# Calculated band gap and net spin moment per atom for crystals that contain sodium

The table lists the band gap and net spin moment per atom of 8 crystals that contain sodium, calculated with HSE06 in VASP. All calculations used structures previously relaxed with PBE. The mean atomic mass in the table was obtained directly from the formula and not from the calculations.

```
crystal	structure	band gap (eV)	net moment per atom (μB)	mean atomic mass (u)
Na2MnCl4	Pbam	5.1	0.7	34.7
NaMn2InTe4	I-42m	2.4	0.0	94.8
NaCrP2S7	C2	2.8	0.3	32.9
Na2TiNiO4	P2/m	2.9	0.2	27.1
Cs2NaFeF6	Fm-3m	5.1	0.5	45.9
NaMn2InS4	I-42m	3.2	0.0	47.0
Rb2NaFeF6	Fm-3m	5.1	0.5	36.4
K2NaFeF6	Fm-3m	5.1	0.5	27.1
```

Crystals with a larger net spin moment per atom mostly showed a larger band gap as well. The tendency did not hold for NaCrP2S7 compared with NaMn2InS4: with a larger net spin moment per atom (0.3 μB against 0.0 μB), NaCrP2S7 had a smaller band gap, 2.8 eV against 3.2 eV.